All values in this table were calculated with MACE-MPA-0, using MACE 0.3.16. It covers the change in volume per atom and substitution energy of 9 point defects in crystals that contain silicon.

```
crystal    crystal structure                                                               defect  change in volume (%)  substitution energy (eV)
SnSiO4                  Cmmm                                            B-doped, cell of 24 atoms                   3.0                       3.5
CaAl2Si2               P-3m1                                           Pb-doped, cell of 30 atoms                   2.6                       1.6
Si4Ge                     Cm                                           Bi-doped, cell of 30 atoms                   1.9                       1.2
SmMn2Si2              I4/mmm                                           Sb-doped, cell of 25 atoms                   2.8                       1.0
CoSi2               fluorite                                           Rh-doped, cell of 24 atoms                   1.1                       0.7
BaSiN2                  Cmce                                            S-doped, cell of 32 atoms                   3.6                       0.6
TiTaNbSi6                 P2                                           Ge-doped, cell of 36 atoms                   0.5                       0.5
Si4Ge3C                P-43m                                            N-doped, cell of 32 atoms                  -4.5                      -0.2
Si4SnC                  P3m1  N-doped, −1.6% biaxial strain in the (0001) plane, cell of 24 atoms                   0.9                      -1.2
```

A higher substitution energy mostly went together with a larger change in volume per atom. Pb-doped CaAl2Si2 and S-doped BaSiN2 went against this trend. Pb-doped CaAl2Si2 had the higher substitution energy of the two (1.6 eV against 0.6 eV), yet its change in volume per atom was smaller: 2.6 % against 3.6 %. B-doped SnSiO4 came out with the highest substitution energy, 3.5 eV. At the other end, N-doped Si4SnC gave -1.2 eV. Only neutral defects were considered. The energies given assumed that atoms were exchanged with the pure elements.